Calculated bulk modulus, density and shear modulus of crystals that contain strontium

For 10 crystals that contain strontium, we calculated bulk modulus, density and shear modulus with PBEsol in the unnamed code. The results are in the table.

| crystal | structure | bulk modulus (GPa) | density (g/cm³) | shear modulus (GPa) |
|---|---|---|---|---|
| SrCaNb2O6 | Fm-3m | 191 | 5.3 | 77.66 |
| Sr4TiSnO8 | C2/m | 128 | 5.4 | 66.18 |
| BaSr3CaO5 | Cm | 91 | 5.1 | 52.73 |
| Sr3Cu2PbO6 | P-1 | 107 | 6.7 | 51.54 |
| Sr3SnO | Pm-3m | 49 | 5.0 | 39.30 |
| Sr2Ca2BiSbO | I4mm | 47 | 5.2 | 32.18 |
| SrTaNiAs2 | I-4m2 | 80 | 7.9 | 27.76 |
| BaSr3Sb2O | I4mm | 40 | 5.1 | 25.90 |
| SrMgSi | P-6m2 | 38 | 2.9 | 24.20 |
| BaSrCa8 | P4/m | 16 | 2.1 | 7.23 |

Crystals with a higher density mostly have a higher bulk modulus as well. SrTaNiAs2 and SrCaNb2O6 break the trend. With 7.9 g/cm³, the density of SrTaNiAs2 is higher than the 5.3 g/cm³ of SrCaNb2O6. The bulk modulus of SrTaNiAs2 is lower, though: 80 GPa against 191 GPa. The density is highest for SrTaNiAs2, with 7.9 g/cm³, and lowest for BaSrCa8, with 2.1 g/cm³.